Computed defect formation energy and maximum gap near the Fermi level for a set of point defects in crystals that contain sulfur

Listed below are 15 point defects in crystals that contain sulfur with their defect formation energy and maximum gap near the Fermi level, as obtained from PBE+D3(BJ) calculations in VASP.

```
crystal	crystal structure	defect	defect formation energy (eV)	max. gap near the Fermi level (eV)
Hf3SeS5	Cm	S vacancy (site 3 of 5), cell of 26 atoms	3.98	1.029
W4TeS7	P3m1	S vacancy (site 7 of 7), cell of 35 atoms	3.57	0.469
WSeS	R3m	S vacancy, cell of 35 atoms	3.54	0.636
Mo4Se3S5	P3m1	S vacancy (site 5 of 5), cell of 35 atoms	3.39	0.249
Ga8Se7S	P3m1	Se vacancy (site 2 of 7), cell of 47 atoms	2.78	0.435
Be3CS	P3m1	Be vacancy (6-fold site), −1.2% biaxial strain in the (0001) plane, cell of 34 atoms	2.09	1.483
W2MoS6	Cm	O interstitial, cell of 28 atoms	1.89	0.821
Bi2Sb2Te3S3	R3m	S vacancy (site 3 of 3), cell of 29 atoms	1.85	0.285
HfTiSn2S8	P3m1	S vacancy (site 2 of 8), cell of 35 atoms	1.72	0.393
GaIn3Se2S2	P3m1	In interstitial, cell of 33 atoms	1.51	0.658
SnSeS	P3m1	Se vacancy (site 1 of 3), cell of 35 atoms	1.29	0.224
WMo3Se4S4	P3m1	Se-on-S antisite (site 2 of 4), cell of 36 atoms	0.55	0.491
MoSeS	P-6m2	Se-on-S antisite, cell of 24 atoms	0.45	0.700
Mo2Te2SeS	P3m1	Se-on-Te antisite (site 2 of 2), cell of 24 atoms	-0.67	0.461
SnS2	CdI2 type	Li interstitial, −1.2% biaxial strain in the (0001) plane, cell of 28 atoms	-1.67	1.377
```

No clear relation between the defect formation energy and the maximum gap near the Fermi level is seen in this table.